## Band gaps of crystals of space group P2_1/c

The following table covers 15 crystals of space group P2_1/c. Their band gaps are not measured values but results of PBEsol calculations that I carried out with CP2K 2026.2. The crystal structures were relaxed beforehand with a different method, r2SCAN. I obtained the mean atomic mass from the formula, not from the calculations. With PBEsol, calculated band gaps tend to be smaller than the measured values.

```
crystal    band gap (eV)  mean atomic mass (u)
NiPtAs4             0.00                    92
Pd2SiGe             0.00                    78
NbVSe4              0.00                    77
HgP4                0.55                    65
AgO                 0.00                    62
WO3                 1.73                    58
AgP2                0.54                    57
ZrHfO4              3.61                    56
RhP2                0.00                    55
TaFeO4              0.00                    50
HfZn2SiO6           3.23                    43
GeSnO4              0.94                    43
GeSe2O6             3.99                    36
SiGeO4              2.94                    27
GeS2O6              3.22                    26
```

Taking the 9 crystals that contain oxygen as a group, I obtain a mean band gap of 2.18 eV, against 0.18 eV for all other entries. As a tendency, the band gap and the mean atomic mass run in opposite directions: the crystals whose band gap is larger mostly have a mean atomic mass that is lower. The tendency does not hold for HgP4 and RhP2. The band gap is 0.55 eV for HgP4 and 0.00 eV for RhP2, so it is larger for HgP4, whereas the mean atomic mass of HgP4 (65 u) is higher than that of RhP2 (55 u).